Listed are 12 crystals that contain nickel with their bulk modulus, longitudinal speed of sound and maximum atomic spin moment, as calculated with PBEsol in the unnamed code.

```json
[
  {"crystal": "Co3Ni2Pt (I4_1/amd)", "bulk modulus (GPa)": 240.2, "longitudinal speed of sound (km/s)": 5.7, "max. spin moment of an atom (μB)": 1.76},
  {"crystal": "Al4Co3Ni (Im-3m)", "bulk modulus (GPa)": 186.3, "longitudinal speed of sound (km/s)": 6.9, "max. spin moment of an atom (μB)": 0.25},
  {"crystal": "Ni7Ru (Fm-3m)", "bulk modulus (GPa)": 236.5, "longitudinal speed of sound (km/s)": 6.2, "max. spin moment of an atom (μB)": 0.78},
  {"crystal": "Co7Ni2 (P-31m)", "bulk modulus (GPa)": 241.2, "longitudinal speed of sound (km/s)": 6.5, "max. spin moment of an atom (μB)": 1.71},
  {"crystal": "Ni2CuO4 (spinel)", "bulk modulus (GPa)": 207.3, "longitudinal speed of sound (km/s)": 6.6, "max. spin moment of an atom (μB)": 0.33},
  {"crystal": "LiNi8 (I4/mmm)", "bulk modulus (GPa)": 188.2, "longitudinal speed of sound (km/s)": 6.1, "max. spin moment of an atom (μB)": 0.59},
  {"crystal": "CeNiAs (P6_3/mmc)", "bulk modulus (GPa)": 115.6, "longitudinal speed of sound (km/s)": 4.8, "max. spin moment of an atom (μB)": 0.59},
  {"crystal": "NiAg (R-3m)", "bulk modulus (GPa)": 161.8, "longitudinal speed of sound (km/s)": 4.9, "max. spin moment of an atom (μB)": 0.22},
  {"crystal": "Fe2Ni4Pt3 (C2/m)", "bulk modulus (GPa)": 234.2, "longitudinal speed of sound (km/s)": 5.1, "max. spin moment of an atom (μB)": 2.88},
  {"crystal": "CoNiRu2 (Pmmm)", "bulk modulus (GPa)": 290.4, "longitudinal speed of sound (km/s)": 6.6, "max. spin moment of an atom (μB)": 0.98},
  {"crystal": "FeCoNi4Pt3 (Cm)", "bulk modulus (GPa)": 241.1, "longitudinal speed of sound (km/s)": 5.2, "max. spin moment of an atom (μB)": 2.87},
  {"crystal": "NiPd (P4/mmm)", "bulk modulus (GPa)": 210.2, "longitudinal speed of sound (km/s)": 5.4, "max. spin moment of an atom (μB)": 0.82}
]
```

The maximum atomic spin moment is largest for Fe2Ni4Pt3, at 2.88 μB, and smallest for NiAg, at 0.22 μB. The maximum atomic spin moment and the bulk modulus largely follow each other: a larger maximum atomic spin moment usually comes with a higher bulk modulus. Fe2Ni4Pt3 departs from this. Its maximum atomic spin moment is larger than that of CoNiRu2 (2.88 μB against 0.98 μB), yet its bulk modulus is lower (234.2 GPa against 290.4 GPa).